**Crystals of space group P6/mmm: volume per atom, formation energy and elastic constant C12**

For this table we took 11 crystals of space group P6/mmm and ran PBE calculations in GPAW to get their volume per atom, formation energy and elastic constant C12.

```
crystal,volume per atom (Å³),formation energy (eV/atom),C12 (GPa)
Li2Ag,16.4,-0.179,24.7
TaB2,9.2,-0.653,145.6
HfBe5,10.2,-0.230,86.6
VB2,7.9,-0.729,121.9
BaSi2,25.6,-0.330,49.6
Ag2Hg,19.6,0.094,74.5
ZrBe5,10.4,-0.249,88.3
YGa2,21.3,-0.648,50.2
TiB2,8.6,-1.056,69.5
Li2La,26.8,0.110,15.0
ZnBe5,9.4,0.131,72.3
```

The highest elastic constant C12 in the table belonged to TaB2 (145.6 GPa), and the lowest elastic constant C12 belonged to Li2La (15.0 GPa). When we lined up elastic constant C12 against volume per atom, the crystals with a higher elastic constant C12 mostly had a smaller volume per atom, though not in every case. Take ZrBe5 and TiB2. ZrBe5 had a higher elastic constant C12 (88.3 GPa vs. 69.5 GPa) but a larger volume per atom (10.4 Å³ vs. 8.6 Å³), which went against the trend. We grouped together the 3 crystals that contain boron. Their elastic constant C12 averaged 112.3 GPa, while the other crystals averaged 57.6 GPa.